Effective hole mass, effective electron mass and band gap of crystals of space group R3m

The table below lists effective hole mass, effective electron mass and band gap for 8 crystals of space group R3m, calculated with MS2 in VASP 6.6.1. All structures had first been relaxed using PBE+D3(BJ).

```
crystal	hole mass (mₑ)	electron mass (mₑ)	band gap (eV)
GaInSe2	0.208	0.1	0.69
BiSbTeSe2	0.131	0.1	0.44
ZnPbSe2	0.420	0.2	0.77
SbAsTeSe2	0.115	0.2	0.36
LuAgNF	2.961	0.4	0.59
ScBiTe2Se	0.148	0.5	0.42
WS2	0.619	0.5	1.02
ScSbTeSe2	0.689	1.0	1.07
```

Of all entries, LuAgNF shows the largest effective hole mass (2.961 mₑ) and SbAsTeSe2 the smallest (0.115 mₑ). There is a tendency for band gap and effective hole mass to go up together, with some exceptions. Compare ZnPbSe2 and LuAgNF: band gap 0.77 eV and 0.59 eV, effective hole mass 0.420 mₑ and 2.961 mₑ. Here the crystal with the larger band gap has the smaller effective hole mass, against the trend.